The table below collects the density and mean nearest-neighbour distance for 9 crystals that contain arsenic, computed with PBEsol in VASP. The mean atomic mass column isn't a calculated result, since it simply follows from the formula.

```json
[
  {"crystal": "Ba2Ag2BiAs (P-6m2)", "mean atomic mass (u)": 129.05, "density (g/cm³)": 7.29, "mean nearest-neighbour distance (Å)": 2.991},
  {"crystal": "Ga5BAs2N4 (P3m1)", "mean atomic mass (u)": 47.11, "density (g/cm³)": 5.84, "mean nearest-neighbour distance (Å)": 1.941},
  {"crystal": "AlGa3As3N (Pm)", "mean atomic mass (u)": 59.37, "density (g/cm³)": 5.09, "mean nearest-neighbour distance (Å)": 2.190},
  {"crystal": "Al2In3SbAs4 (Cm)", "mean atomic mass (u)": 81.99, "density (g/cm³)": 5.01, "mean nearest-neighbour distance (Å)": 2.550},
  {"crystal": "Al2Ga5As6N (Cm)", "mean atomic mass (u)": 61.87, "density (g/cm³)": 4.91, "mean nearest-neighbour distance (Å)": 2.330},
  {"crystal": "Al3Ga3AsN5 (Cm)", "mean atomic mass (u)": 36.26, "density (g/cm³)": 4.80, "mean nearest-neighbour distance (Å)": 1.952},
  {"crystal": "Ca2As5P (Cm)", "mean atomic mass (u)": 60.72, "density (g/cm³)": 4.63, "mean nearest-neighbour distance (Å)": 2.532},
  {"crystal": "Y2AsBr3 (P4/mmm)", "mean atomic mass (u)": 82.07, "density (g/cm³)": 4.60, "mean nearest-neighbour distance (Å)": 2.786},
  {"crystal": "CsAsI4 (Cmmm)", "mean atomic mass (u)": 119.24, "density (g/cm³)": 4.10, "mean nearest-neighbour distance (Å)": 2.980}
]
```

- Of all the crystals here, Ba2Ag2BiAs gives the largest mean nearest-neighbour distance, 2.991 Å, and Ga5BAs2N4 the smallest mean nearest-neighbour distance, 1.941 Å.
- Most of the time, the crystal with the larger mean nearest-neighbour distance is also the one with the higher mean atomic mass.
- One exception is Al3Ga3AsN5 against Ga5BAs2N4: Al3Ga3AsN5 has the larger mean nearest-neighbour distance (1.952 Å against 1.941 Å), yet its mean atomic mass is lower, 36.26 u against 47.11 u.